# Computed Fermi velocity, elastic constant C11, elastic constant C13 and elastic constant C12 of crystals of the WC type

This memo covers 7 crystals of the WC type. For each one the table gives Fermi velocity, elastic constant C11, elastic constant C13 and elastic constant C12, as calculated with PBE in SIESTA.

```
crystal  mean Fermi velocity (×10⁵ m/s)  C11 (GPa)  C13 (GPa)  C12 (GPa)
TaCu                                4.8     258.55      83.99        180
WN                                  7.0     643.87     258.64        193
TiCu                                2.7     111.66      73.38        144
WP                                  6.6     361.80     167.94        132
MoP                                 6.1     333.44     148.88        119
NbCu                                4.9     167.98      85.42        210
CuIr                                3.0     424.27     128.08        205
```

The Fermi velocity is highest for WN, at 7.0 ×10⁵ m/s, and lowest for TiCu, at 2.7 ×10⁵ m/s. In most cases a higher elastic constant C13 goes along with a higher Fermi velocity. CuIr goes against this: its elastic constant C13 is higher than that of TaCu (128.08 GPa against 83.99 GPa), yet its Fermi velocity is lower (3.0 ×10⁵ m/s against 4.8 ×10⁵ m/s).